Below are 9 crystals that contain antimony. The density and volume per atom in the table come from PET-OMAD-S calculations run in UPET. The mean atomic mass is given by the composition, so it does not come out of the calculations.

```
crystal     structure  mean atomic mass (u)  density (g/cm³)  volume per atom (Å³)
Ni3Sb            Pmmn                    74             9.95                 12.43
Au5Sb             R32                   184            16.93                 18.09
Ga4SbAsP2          Pm                    67             4.93                 22.64
PtSb2            Pa-3                   146            10.80                 22.49
In5Sb2P3         Imm2                    91             5.27                 28.69
Ca2SbI           R-3m                    82             4.10                 33.32
InSb             Pmmn                   118             7.37                 26.64
BaCdSb2        I4/mmm                   123             6.67                 30.71
CuAg2SbSe4       Fmm2                    90             5.95                 24.99
```

There is a tendency for the volume per atom to be smaller where the density is higher. The trend breaks for BaCdSb2 and Ga4SbAsP2. Although BaCdSb2 has the higher density of the two (6.67 g/cm³ and 4.93 g/cm³), its volume per atom is larger, at 30.71 Å³ against 22.64 Å³. The larger volume per atom of BaCdSb2 would lower its density, but its mean atomic mass is 123 u against 67 u for Ga4SbAsP2. Density is the ratio of the two quantities, and the mass difference outweighs the volume difference. The extremes of the volume per atom are Ca2SbI at 33.32 Å³ and Ni3Sb at 12.43 Å³.